## Crystals of space group Cmmm that contain nitrogen compared by densities

This table holds densities for 15 crystals of space group Cmmm that contain nitrogen. The values come from PBE calculations run in VASP. The mean atomic mass is not a result of the calculations. It follows directly from the formula.

| crystal | density (g/cm³) | mean atomic mass (u) |
|---|---|---|
| C4N | 2.15 | 12 |
| PN | 2.19 | 22 |
| LiSi2N2 | 2.98 | 18 |
| Si2N | 3.42 | 23 |
| MgSn2N2 | 3.62 | 58 |
| YAl2N3 | 4.18 | 31 |
| Zr2Al3N | 4.45 | 46 |
| YAl3N4 | 4.63 | 28 |
| ZrAl3N4 | 4.96 | 29 |
| Sc3Hf2N | 5.61 | 84 |
| La3N2 | 5.68 | 89 |
| Zr5N | 5.72 | 78 |
| ZrNb2N4 | 6.56 | 48 |
| TlPdN | 9.55 | 108 |
| HfN | 9.87 | 96 |

Of all entries, HfN has the highest density (9.87 g/cm³) and C4N the lowest density (2.15 g/cm³). The mean atomic mass and the density tend to rise together: a higher mean atomic mass usually comes with a higher density.

An exception appears with MgSn2N2 (mean atomic mass 58 u, density 3.62 g/cm³) and ZrAl3N4 (mean atomic mass 29 u, density 4.96 g/cm³): the crystal with the higher mean atomic mass, MgSn2N2, has the lower density. For MgSn2N2 the volume per atom is 26.57 Å³, and for ZrAl3N4 it is 9.56 Å³. This is why MgSn2N2 ends up less dense, even with the heavier atoms.

PBE typically overestimates volumes slightly, so the densities it gives are slightly too low.